## Effective electron mass and band gap across crystals that contain bromine

For 8 crystals that contain bromine, I give the effective electron mass and band gap below. These are calculated values, obtained with PBE as implemented in GPAW 26.7.0. Before these calculations, all structures were relaxed with rev-vdW-DF2.

```
crystal	electron mass (mₑ)	band gap (eV)
CuSn2SbBr8 (P4mm)	1.279	0.473
PtBrCl (Cc)	0.613	0.722
CdPbBr4 (P2/m)	0.679	2.664
Sn2SbS2Br3 (Cmc2_1)	0.350	0.825
Ge2BrN (Pmn2_1)	0.301	0.830
Ge3SnBr8 (P-6m2)	1.290	1.713
PbBr2 (R-3m)	0.448	2.509
CdGe2Br6 (P-3m1)	0.350	2.188
```

Of all entries, CdPbBr4 shows the largest band gap, 2.664 eV. At the other end is CuSn2SbBr8, with 0.473 eV. The band gap does not follow the effective electron mass in any clear way here.

Mean band gap: 1.004 eV for the 3 crystals that contain tin, 1.783 eV for all others. I note that CuSn2SbBr8 and Ge3SnBr8 are close in effective electron mass, 1.279 mₑ versus 1.290 mₑ, yet far apart in band gap, 0.473 eV versus 1.713 eV.